## Density of states near the Fermi level, formation energy, density and Fermi velocity of crystals of two elements

For 13 crystals of two elements, density of states near the Fermi level, formation energy, density and Fermi velocity were computed. The method was RPBE, and the program was VASP. The table shows the results.

```
crystal  structure  DOS within 0.2 eV of the Fermi level (states/eV per atom)  formation energy (eV/atom)  density (g/cm³)  mean Fermi velocity (×10⁵ m/s)
TaC      rock salt                                                        0.3                       -0.64           14.092                           9.362
CrN      rock salt                                                        1.0                       -0.23            5.926                           2.181
GaCo     CsCl type                                                        0.6                       -0.23            8.684                           2.453
MoN      NiAs type                                                        0.5                       -0.24            8.937                           6.638
FeSi      P6_3/mmc                                                        1.0                        0.24            4.343                           2.842
HfN      rock salt                                                        0.3                       -1.56           13.482                          10.510
FeSi     rock salt                                                        1.5                        0.29            5.180                           2.727
AgRe          Cmmm                                                        0.8                        0.71           14.756                           5.657
AlPd     CsCl type                                                        0.3                       -0.85            7.455                          10.389
AlCu        P4/nmm                                                        0.3                       -0.14            5.303                           8.736
TaSi2       I4/mmm                                                        0.3                       -0.37            8.782                           7.569
ZrHf          Cmmm                                                        1.7                        0.11            9.650                           3.416
RuSi2     fluorite                                                        0.8                       -0.21            5.632                           5.432
```

AgRe has the highest formation energy in the table, 0.71 eV/atom. The lowest formation energy belongs to HfN, with -1.56 eV/atom. A higher formation energy mostly goes with a higher density of states near the Fermi level. Compare AgRe and ZrHf. For AgRe, the formation energy is 0.71 eV/atom, for ZrHf it is 0.11 eV/atom. So the formation energy of AgRe is higher. But the density of states near the Fermi level of AgRe, 0.8 states/eV per atom, is lower than that of ZrHf, 1.7 states/eV per atom. Split the table by whether the crystals contain nitrogen. The 3 that do have a mean formation energy of -0.68 eV/atom. The others have a mean of -0.11 eV/atom.